## A comparison of minimum direct gap, surface energy and ionisation energy in films that contain selenium

For each of 11 films that contain selenium, the minimum direct gap, surface energy and ionisation energy given in the table were obtained from PBEsol calculations carried out with GPAW.

| crystal | crystal structure | film | minimum direct gap (eV) | surface energy (J/m²) | ionisation energy (eV) |
|---|---|---|---|---|---|
| Bi2Sb2Te3Se3(010) | C2/m | 6.3 Å | 0.2 | 0.5 | 4.818 |
| LiGaSe2(110) | I-42d | 8.3 Å | 2.3 | 0.5 | 6.062 |
| Pb3SeS2(001) | Immm | 12.7 Å | 0.9 | 0.4 | 4.471 |
| Pb6SeS5(100) | C2/m | 12.6 Å | 0.9 | 0.4 | 4.493 |
| HgSe(10-10) | P3_121 | 9.8 Å | 1.1 | 0.4 | 5.626 |
| ZnCd4Se3S2(100) | Imm2 | 4.2 Å | 2.1 | 0.3 | 5.843 |
| Zn2TeSe(11-20) | P3m1 | 8.3 Å | 2.0 | 0.3 | 5.529 |
| Na3SbSe4(001) | I-43m | 11.1 Å | 1.2 | 0.2 | 5.720 |
| NaSbTeSe(11-20) | R3m | 4.2 Å | 1.8 | 0.2 | 4.517 |
| Te2Se(100) | C2 | 14.4 Å | 0.5 | 0.2 | 4.672 |
| GaInSe2(100) | Pmn2_1 | 4.0 Å | 1.2 | 0.2 | 5.465 |

Among the crystals in the table, LiGaSe2(110) has the highest ionisation energy, at 6.062 eV, and Pb3SeS2(001) has the lowest ionisation energy, at 4.471 eV. On the whole, a higher ionisation energy is accompanied by a larger minimum direct gap. HgSe(10-10) and NaSbTeSe(11-20) go against this tendency. HgSe(10-10) has the higher ionisation energy of the two (5.626 eV against 4.517 eV). Yet its minimum direct gap is smaller: 1.1 eV against 1.8 eV. A comparison of Pb6SeS5(100) and NaSbTeSe(11-20) shows that a nearly equal ionisation energy (4.493 eV, 4.517 eV) can go with a clearly different minimum direct gap (0.9 eV, 1.8 eV).